The table below lists the mean nearest-neighbour distance and surface energy of 12 films with (11-20) faces that contain carbon, as calculated with PET-MAD-S 1.6 in UPET.

```
crystal,crystal structure,film,mean nearest-neighbour distance (Å),surface energy (J/m²)
Si3Ge3Sn2C2(11-20),R3m,5.6 Å,2.138,0.7
Al2TeC(11-20),R3m,9.1 Å,2.101,0.5
TaNbC2(11-20),P-6m2,7.4 Å,2.091,2.7
Nb3VC2N2(11-20),P-6m2,9.1 Å,2.056,2.0
Cr2GaC(11-20),P6_3/mmc,5.7 Å,2.053,2.6
Ti2C(11-20),R-3m,6.2 Å,2.044,3.2
K2PtC2(11-20),P-3m1,7.8 Å,2.032,0.5
ScGa3C3(11-20),P-6m2,6.9 Å,1.979,0.3
Si2GeSnC2(11-20),P3m1,7.0 Å,1.977,1.2
Si3GeSnC3(11-20),P3m1,5.0 Å,1.929,1.3
MoSiC2(11-20),R3m,4.6 Å,1.855,2.0
GeSnC2(11-20),R3m,6.8 Å,1.767,0.8
```

Within this set of crystals, the surface energy gives no reliable indication of the mean nearest-neighbour distance. Among all entries, the mean nearest-neighbour distance is largest for Si3Ge3Sn2C2(11-20), with 2.138 Å, and smallest for GeSnC2(11-20), with 1.767 Å.